Calculated values (PET-OMat-S, UPET) of the distance to the site's neighbours and change in volume per atom are tabulated for 10 point defects in crystals that contain rubidium.

| crystal | crystal structure | defect | mean distance to neighbours (Å) | change in volume (%) |
|---|---|---|---|---|
| Rb3NbO8 | I-42m | N-doped, cell of 24 atoms | 1.36 | 0.786 |
| CsRbCl2O6 | R3m | Br-doped, cell of 30 atoms | 1.69 | -0.666 |
| RbTaO3 | C2/m | 8.33% N | 2.03 | 1.081 |
| RbYO2 | R-3m | Hf-doped, cell of 28 atoms | 2.15 | -1.842 |
| RbVCl3 | P6_3/mmc | 8.33% S | 2.35 | -0.774 |
| Rb2KFeF6 | Fm-3m | Ba-doped, cell of 40 atoms | 2.55 | 2.045 |
| RbCa2AsSe | I-4m2 | Cl-doped, cell of 25 atoms | 2.74 | -0.266 |
| Rb2Mg2BiSb | P4mm | Ag-doped, cell of 24 atoms | 3.03 | -0.632 |
| RbBr | rock salt | 25% S | 3.50 | -1.162 |
| RbBi2 | cubic Laves | 25% K | 4.03 | -0.438 |

No tendency linking the distance to the site's neighbours to the change in volume per atom can be made out from these values. Of all entries, the distance to the site's neighbours is largest for RbBi2 with 25% K, at 4.03 Å, and smallest for N-doped Rb3NbO8, at 1.36 Å. Averaged over the 4 crystals that contain oxygen, the distance to the site's neighbours is 1.81 Å. Over the remaining crystals it is 3.03 Å.